We calculated the band gaps of 8 crystals that contain bromine with revPBE. The calculations were run in SIESTA, and the results are collected in the table below. All structures were first relaxed with PBEsol. Only then were the listed properties calculated, with a different method. The mean atomic mass needs no calculation of this kind, since it is fixed by the formula of each crystal.

| crystal | band gap (eV) | mean atomic mass (u) |
|---|---|---|
| Cs2Pb2H3Br3 (Pmm2) | 1.154 | 92.3 |
| Cs2Pb2I3Br3 (Pmm2) | 1.486 | 130.1 |
| Cs2Pb2Br3Cl3 (Pmm2) | 1.854 | 102.6 |
| K2AgWBr6 (Fm-3m) | 0.000 | 84.9 |
| K2CrAgBr6 (Fm-3m) | 0.707 | 71.7 |
| CaTiAsBr (Pmm2) | 0.000 | 60.7 |
| K2AgMoBr6 (Fm-3m) | 0.617 | 76.1 |
| Cs2Pb2Br3F3 (Pmm2) | 3.007 | 97.7 |

Averaged over the 4 crystals that contain lead, the band gap is 1.875 eV, compared with 0.331 eV for the rest. As a rule, crystals with a larger band gap also have a higher mean atomic mass, though the tendency is not strict. K2CrAgBr6 and K2AgWBr6 show an exception. The band gap is larger for K2CrAgBr6 (0.707 eV, against 0.000 eV for K2AgWBr6), yet the mean atomic mass of K2CrAgBr6 is lower: 71.7 u against 84.9 u. Comparing Cs2Pb2Br3F3 with Cs2Pb2I3Br3 gives one more exception: Cs2Pb2Br3F3 has a larger band gap, 3.007 eV against 1.486 eV, yet a lower mean atomic mass, 97.7 u against 130.1 u.